For 10 sheets that contain titanium, the mean nearest-neighbour distance and density of states near the Fermi level were calculated with PBEsol. The calculations were done in CP2K 2026.2. The table shows the results.

| crystal | mean nearest-neighbour distance (Å) | DOS within 0.2 eV of the Fermi level (states/eV per atom) |
|---|---|---|
| TiMoTe2Se2 | 2.599 | 0.590 |
| TiBrO | 2.191 | 0.521 |
| TiSnSe2S2 | 2.530 | 0.221 |
| TiSeS | 2.467 | 0.245 |
| TiPbTe2Se2 | 2.679 | 0.521 |
| TiWTe4 | 2.758 | 0.747 |
| TiSnTe2Se2 | 2.664 | 0.341 |
| TiTaSe2S2 | 2.479 | 0.769 |
| TiTe2 | 2.761 | 0.453 |
| HfTiSe2S2 | 2.496 | 0.100 |

- TiTaSe2S2 has a density of states near the Fermi level of 0.769 states/eV per atom. This is the highest density of states near the Fermi level in the table. HfTiSe2S2 has the lowest density of states near the Fermi level, at 0.100 states/eV per atom.
- Knowing the mean nearest-neighbour distance of a crystal in this table does not help much to guess its density of states near the Fermi level.
- TiWTe4 has a mean nearest-neighbour distance of 2.758 Å, and TiTe2 has 2.761 Å. These are nearly the same. Their values of density of states near the Fermi level, 0.747 states/eV per atom and 0.453 states/eV per atom, are clearly different.